This section treats 13 crystals that contain sulfur. The table gives their density, formation energy and mean nearest-neighbour distance, each computed with PBEsol in GPAW.

```json
[
  {"crystal": "Sr2MgB2S6", "structure": "C2/m", "density (g/cm³)": 3.04, "formation energy (eV/atom)": -1.2359, "mean nearest-neighbour distance (Å)": 2.094},
  {"crystal": "NaTaS3", "structure": "R3c", "density (g/cm³)": 4.80, "formation energy (eV/atom)": -0.9645, "mean nearest-neighbour distance (Å)": 2.410},
  {"crystal": "Zn4SeS3", "structure": "P3m1", "density (g/cm³)": 4.54, "formation energy (eV/atom)": -0.7790, "mean nearest-neighbour distance (Å)": 2.332},
  {"crystal": "Cd2SeS", "structure": "P6_3mc", "density (g/cm³)": 5.31, "formation energy (eV/atom)": -0.5943, "mean nearest-neighbour distance (Å)": 2.546},
  {"crystal": "GaInS3", "structure": "R32", "density (g/cm³)": 4.67, "formation energy (eV/atom)": -0.5806, "mean nearest-neighbour distance (Å)": 2.480},
  {"crystal": "Cd4TeSeS2", "structure": "Pmm2", "density (g/cm³)": 5.42, "formation energy (eV/atom)": -0.5334, "mean nearest-neighbour distance (Å)": 2.582},
  {"crystal": "ZnCd2Te2S", "structure": "P3m1", "density (g/cm³)": 5.59, "formation energy (eV/atom)": -0.4412, "mean nearest-neighbour distance (Å)": 2.579},
  {"crystal": "Pb2TeS", "structure": "P4/mmm", "density (g/cm³)": 8.03, "formation energy (eV/atom)": -0.3724, "mean nearest-neighbour distance (Å)": 3.090},
  {"crystal": "Co3Sn2SeS", "structure": "R3m", "density (g/cm³)": 8.04, "formation energy (eV/atom)": -0.3642, "mean nearest-neighbour distance (Å)": 2.305},
  {"crystal": "Sn4TeSeS2", "structure": "Pmmm", "density (g/cm³)": 5.90, "formation energy (eV/atom)": -0.3585, "mean nearest-neighbour distance (Å)": 2.940},
  {"crystal": "CuS2", "structure": "Pa-3", "density (g/cm³)": 4.53, "formation energy (eV/atom)": -0.1990, "mean nearest-neighbour distance (Å)": 2.164},
  {"crystal": "Hg4Se3S", "structure": "Pm-3m", "density (g/cm³)": 9.95, "formation energy (eV/atom)": -0.1203, "mean nearest-neighbour distance (Å)": 2.816},
  {"crystal": "CuAg2AsS4", "structure": "Ama2", "density (g/cm³)": 4.96, "formation energy (eV/atom)": -0.0568, "mean nearest-neighbour distance (Å)": 2.296}
]
```

For the density, Hg4Se3S marks the upper end of the table at 9.95 g/cm³, and Sr2MgB2S6 marks the lower end at 3.04 g/cm³. On the whole, the mean nearest-neighbour distance grows with the density, although the trend admits exceptions. Compare Co3Sn2SeS with Cd2SeS. The density of Co3Sn2SeS is higher (8.04 g/cm³ against 5.31 g/cm³), while its mean nearest-neighbour distance is smaller (2.305 Å against 2.546 Å).